**Notes on crystals of two elements: minimum direct gaps**

The table below covers 11 crystals of two elements. Its columns give the minimum direct gaps. None of these values was measured. They come from RPBE calculations in Quantum ESPRESSO. Before these calculations, the structures had been relaxed with PBE. The column for mean atomic mass needs no calculation. The formula gives it directly.

```
crystal,minimum direct gap (eV),mean atomic mass (u)
MgTe (wurtzite),2.5,76.0
CdS (wurtzite),1.3,72.2
HfO2 (Pca2_1),4.8,70.2
HfO2 (rutile),4.1,70.2
ZrO2 (I4_1/amd),4.2,41.1
GeO2 (I-4m2),3.5,34.9
SiC (Imm2),1.7,20.0
SiO2 (I-4),5.8,20.0
SiO2 (P3_221),6.2,20.0
SiO2 (P6_222),5.9,20.0
CO2 (P6_222),6.3,14.7
```

In most cases a larger minimum direct gap goes with a lower mean atomic mass. Take HfO2 (Pca2_1) and SiC. The minimum direct gap of HfO2 (Pca2_1) is larger, 4.8 eV against 1.7 eV. But its mean atomic mass is higher, 70.2 u against 20.0 u.

Of all crystals here, CO2 has the largest minimum direct gap: 6.3 eV. CdS has the smallest minimum direct gap: 1.3 eV. The 8 crystals that contain oxygen have a mean minimum direct gap of 5.1 eV. For the others the mean is 1.8 eV.